## Lattice parameter a, band gap and density: values for crystals of space group P-4m2 that contain germanium

The following entries cover 8 crystals of space group P-4m2 that contain germanium. Their lattice parameter a, band gap and density are calculated values, obtained with MS2 in GPAW. Mean atomic masses are derived from the formulae, not from the calculations.

```
crystal  a (Å)  band gap (eV)  density (g/cm³)  mean atomic mass (u)
SiGe3    3.967          0.698             4.63                  61.5
Ge3C     3.600          0.000             5.64                  57.5
TiGeO4   3.304          2.238             5.22                  30.7
Ge3Pb    4.207          0.000             6.61                 106.3
ZrGeO4   3.431          1.305             5.97                  38.0
SiGeSn2  4.282          0.374             5.06                  84.5
Si2GeSn  4.079          0.649             4.26                  61.9
HfGeO4   3.426          1.290             8.34                  52.5
```

No crystal in the table exceeds the lattice parameter a of SiGeSn2, which is 4.282 Å, and none falls below that of TiGeO4, which is 3.304 Å. A higher mean atomic mass generally goes with a larger lattice parameter a in this table, with some exceptions. Compared with SiGeSn2, Ge3Pb has the higher mean atomic mass (106.3 u against 84.5 u) and yet the smaller lattice parameter a (4.207 Å against 4.282 Å). Crystals that contain oxygen, 3 in number, show a mean lattice parameter a of 3.387 Å, compared with 4.027 Å for the rest.